Table of densities for crystals of 5 elements

Densities, calculated with MACE-MPA-0 in MACE, for 16 crystals of 5 elements. Values are below. Not computed: mean atomic mass. It is fixed by the formula.

| crystal | structure | mean atomic mass (u) | density (g/cm³) |
|---|---|---|---|
| Ta2NbAlCN3 | Pmm2 | 66.98 | 10.48 |
| ZrHfNb4C2N4 | C2/m | 60.12 | 8.71 |
| LaLuCu2Te2O2 | P4mm | 91.02 | 7.71 |
| LaYTaNbO8 | P2 | 52.47 | 6.50 |
| HfSiGeSnO8 | I-4m2 | 43.83 | 6.37 |
| ScGe2Bi3Te4Se4 | Pmm2 | 117.39 | 6.33 |
| Al6Co2NiCuAg2 | Pmm2 | 51.48 | 6.31 |
| SrLaTiFeO6 | F-43m | 42.62 | 5.73 |
| BaSrZrVO6 | F-43m | 46.31 | 5.62 |
| Sc2Al2GaInN6 | C2 | 34.37 | 5.43 |
| Y4Al2Si4SnPb | P-1 | 70.65 | 5.41 |
| BaSrScNbO6 | P4/nmm | 45.88 | 5.36 |
| ZrWSn2Se4S4 | C2/m | 79.72 | 5.25 |
| Ba3Zn3As2TeO14 | P321 | 48.24 | 5.10 |
| GeSnBi2Sb2S8 | P2 | 79.24 | 5.04 |
| Al2In2BiSbP2 | Pm | 84.54 | 5.01 |

Density shows no clear dependence on mean atomic mass in these rows. Split the table. The 3 crystals that contain nitrogen have a mean density of 8.21 g/cm³. The remaining ones have 5.83 g/cm³.